We ran PBEsol calculations in SIESTA on 9 crystals that contain chlorine, and what you see in the table are the resulting mean nearest-neighbour distance, density and band gap. Keep in mind that the mean atomic mass comes from the formula, not from the calculations.

| crystal | structure | mean nearest-neighbour distance (Å) | density (g/cm³) | band gap (eV) | mean atomic mass (u) |
|---|---|---|---|---|---|
| Na3LiAgBr2Cl3 | Imm2 | 2.76 | 3.37 | 2.839 | 45 |
| Cs2NaBiCl6 | Fm-3m | 2.93 | 3.74 | 3.612 | 71 |
| Rb2LaAgCl6 | Fm-3m | 2.91 | 3.30 | 3.544 | 63 |
| Rb2CuSbCl6 | P-3m1 | 2.75 | 3.61 | 1.608 | 57 |
| SrCl2 | rutile | 2.86 | 2.69 | 5.504 | 53 |
| Cs2PdCl6 | Fm-3m | 2.61 | 3.80 | 1.144 | 65 |
| CaCl2 | Pbcn | 2.72 | 2.28 | 5.508 | 37 |
| InHCl2 | P4/mmm | 2.22 | 3.16 | 0.000 | 47 |
| Cu2ICl | P-4m2 | 2.40 | 5.28 | 1.103 | 72 |

For density, the two ends are Cu2ICl at 5.28 g/cm³ and CaCl2 at 2.28 g/cm³. Now compare mean atomic mass with density: crystals with a higher mean atomic mass mostly have a higher density too. Not every crystal fits, though. SrCl2 has a mean atomic mass of 53 u against 45 u for Na3LiAgBr2Cl3, but its density, at 2.69 g/cm³, is lower than the 3.37 g/cm³ of Na3LiAgBr2Cl3. So SrCl2 has heavier atoms than Na3LiAgBr2Cl3 and is still less dense. Density is the mean atomic mass divided by the volume per atom, and the volume per atom of SrCl2, 32.56 Å³, is well above the 22.17 Å³ of Na3LiAgBr2Cl3. That explains it.